Electron affinity, ionisation energy and band gap across a set of films with (11-20) faces

This section looks at 17 films with (11-20) faces. For each of them, the electron affinity, ionisation energy and band gap were calculated with HSEsol, using the unnamed plane-wave code. The crystal structures used here had been relaxed beforehand with a different method, PBEsol.

| crystal | crystal structure | film | electron affinity (eV) | ionisation energy (eV) | band gap (eV) |
|---|---|---|---|---|---|
| YAlO3(11-20) | R-3c | 10.5 Å | 2.0 | 7.639 | 5.7 |
| ScZnAlO4(11-20) | R3m | 8.0 Å | 2.2 | 6.952 | 4.7 |
| Mg2Zn3S5(11-20) | R3m | 7.7 Å | 3.0 | 6.929 | 3.9 |
| Mg2Zn2CdS5(11-20) | R3m | 7.9 Å | 3.3 | 6.809 | 3.5 |
| MgZn3O4(11-20) | R3m | 8.1 Å | 3.6 | 6.788 | 3.2 |
| Mg3ZnO4(11-20) | R-3m | 6.0 Å | 2.7 | 5.695 | 3.0 |
| Zn3Hg2S5(11-20) | R3m | 7.8 Å | 4.1 | 6.502 | 2.4 |
| Pb5TeSeS3(11-20) | R3m | 4.3 Å | 3.1 | 5.147 | 2.1 |
| Y3AlN4(11-20) | R-3m | 6.7 Å | 1.6 | 3.478 | 1.9 |
| InAgO2(11-20) | R-3m | 4.9 Å | 4.0 | 5.808 | 1.8 |
| Ga4InAs5(11-20) | R3m | 8.1 Å | 3.8 | 5.376 | 1.6 |
| GaAlP2(11-20) | R3m | 9.6 Å | 4.5 | 6.032 | 1.6 |
| Al4SbAsP2(11-20) | R3m | 8.0 Å | 4.2 | 5.614 | 1.4 |
| Al3InSb3As(11-20) | R3m | 4.3 Å | 3.3 | 4.625 | 1.4 |
| AlInSbAs(11-20) | P3m1 | 6.5 Å | 4.3 | 5.504 | 1.2 |
| Lu2Tl5Bi3Te10(11-20) | – | 11 Å, Lu at the surface | 3.9 | 4.754 | 0.8 |
| InAlN2(11-20) | R-3m | 6.2 Å | 4.7 | 5.018 | 0.4 |

As a rough trend, the band gap is smaller for crystals whose electron affinity is larger. Zn3Hg2S5(11-20) departs from this tendency: its electron affinity is larger than that of Al3InSb3As(11-20) (4.1 eV against 3.3 eV), yet its band gap is larger (2.4 eV against 1.4 eV). The electron affinity ranges from 1.6 eV for Y3AlN4(11-20) up to 4.7 eV for InAlN2(11-20). If the table is split, the 5 crystals that contain indium give a mean electron affinity of 4.0 eV, and the remaining crystals give 3.2 eV.